**Ionisation energy and mean nearest-neighbour distance of single layers that contain sulfur: calculated values**

Listed below are 7 single layers that contain sulfur with their ionisation energy and mean nearest-neighbour distance, calculated in ABINIT at the PBEsol level.

| crystal | ionisation energy (eV) | mean nearest-neighbour distance (Å) |
|---|---|---|
| Bi2S3 | 6.4 | 2.765 |
| InS | 6.4 | 2.518 |
| PtS2 | 6.3 | 2.382 |
| ZrSnS4 | 6.5 | 2.547 |
| MoS2 | 6.0 | 2.393 |
| VReS4 | 5.7 | 2.333 |
| ZrS2 | 6.9 | 2.568 |

The ionisation energy is highest for ZrS2, at 6.9 eV, and lowest for VReS4, at 5.7 eV. As a tendency, the crystals with the larger mean nearest-neighbour distances also have the higher ionisation energies. Compared with ZrSnS4, Bi2S3 has a larger mean nearest-neighbour distance (2.765 Å against 2.547 Å) but an ionisation energy that is lower (6.4 eV against 6.5 eV). This pair runs against the tendency.